Computed maximum gap near the Fermi level and maximum atomic spin moment for point defects in crystals that contain nitrogen

The table lists the maximum gap near the Fermi level and maximum atomic spin moment of 6 point defects in crystals that contain nitrogen. All values were calculated with SCAN+rVV10 in VASP 6.6.1. The structures used here had been relaxed with r2SCAN.

```
crystal     crystal structure                                      defect  max. gap near the Fermi level (eV)  max. spin moment of an atom (μB)
AgBC4N4                 P-43m                  Se-doped, cell of 40 atoms                                2.42                              0.46
SrN6                     Fddd                   S-doped, cell of 42 atoms                                1.63                              0.30
ZnGeN2                 Pna2_1                   V-doped, cell of 32 atoms                                1.61                              0.96
GaN                  wurtzite                  Te-doped, cell of 36 atoms                                0.97                              0.22
Ag3SeNO3                  R3c                  Br-doped, cell of 32 atoms                                0.68                              0.19
SiGe3Sn2N8                R3m  Sn vacancy (6-fold site), cell of 27 atoms                                0.23                              0.48
```

At 0.96 μB, the maximum atomic spin moment of V-doped ZnGeN2 is the largest in the set. The maximum atomic spin moment of Br-doped Ag3SeNO3 is the smallest, at 0.19 μB. We find no clear link between the maximum gap near the Fermi level and the maximum atomic spin moment here. The maximum gap near the Fermi level of S-doped SrN6 (1.63 eV) is close to that of V-doped ZnGeN2 (1.61 eV). The maximum atomic spin moment, however, is 0.30 μB for S-doped SrN6 and 0.96 μB for V-doped ZnGeN2.